# Formation energy, band gap and volume per atom for crystals of space group R-3

I computed formation energy, band gap and volume per atom for 8 crystals of space group R-3 with r2SCAN+D3(BJ), using the unnamed plane-wave code. The results are in the table.

| crystal | formation energy (eV/atom) | band gap (eV) | volume per atom (Å³) |
|---|---|---|---|
| InGeTe3 | -0.27 | 0.9 | 31.86 |
| Ni2PtSe6 | -0.37 | 0.0 | 18.83 |
| NiPt2Se6 | -0.40 | 0.0 | 19.79 |
| MgSiSe3 | -0.74 | 1.1 | 20.86 |
| MgPSe3 | -0.74 | 2.5 | 23.70 |
| ZnGeO3 | -1.79 | 3.3 | 9.77 |
| NaNbO3 | -2.76 | 4.6 | 12.59 |
| HfZnO3 | -2.85 | 4.7 | 11.43 |

The volume per atom ranges from 9.77 Å³ for ZnGeO3 to 31.86 Å³ for InGeTe3. Crystals with a larger volume per atom mostly have a higher formation energy too. Compare MgPSe3 and Ni2PtSe6. The volume per atom of MgPSe3 is larger (23.70 Å³ against 18.83 Å³), but its formation energy, -0.74 eV/atom, is lower than that of Ni2PtSe6, -0.37 eV/atom. The 3 crystals that contain oxygen have a mean volume per atom of 11.26 Å³. The others average 23.01 Å³.